Computed band gap and electron affinity of selected films with (110) faces

This table holds calculated band gap and electron affinity for 12 films with (110) faces. The calculations used PBE as implemented in VASP.

| crystal | crystal structure | film | band gap (eV) | electron affinity (eV) |
|---|---|---|---|---|
| YNbO4(110) | C2/c | 4.8 Å | 3.827 | 2.4 |
| CsI(110) | – | 10 Å, Cs at the surface | 3.261 | 1.6 |
| CsH(110) | CsCl type | 21.8 Å | 2.078 | 0.8 |
| SiC(110) | zinc blende | 9.2 Å, H-capped | 2.027 | 3.1 |
| ZnSe(110) | zinc blende | 6.1 Å | 1.912 | 3.8 |
| SiSn(110) | zinc blende | 4.3 Å, H-capped | 1.887 | 3.1 |
| AgPS3(110) | C2/m | 5.7 Å | 1.553 | 4.1 |
| BaO(110) | rock salt | 11.9 Å | 1.546 | 1.1 |
| HgTe(110) | zinc blende | 4.7 Å | 1.248 | 3.8 |
| GaSb(110) | zinc blende | 13.2 Å | 0.388 | 4.1 |
| NiPt3S4(110) | Pmmm | 9.0 Å | 0.283 | 5.1 |
| TiCoSb(110) | half-Heusler | 10.4 Å | 0.207 | 4.1 |

The largest band gap belongs to YNbO4(110), at 3.827 eV. The smallest band gap belongs to TiCoSb(110), at 0.207 eV. Where the electron affinity is larger, the band gap is usually smaller. SiC(110) runs against this: its electron affinity is larger than that of BaO(110) (3.1 eV against 1.1 eV), yet its band gap is larger (2.027 eV against 1.546 eV).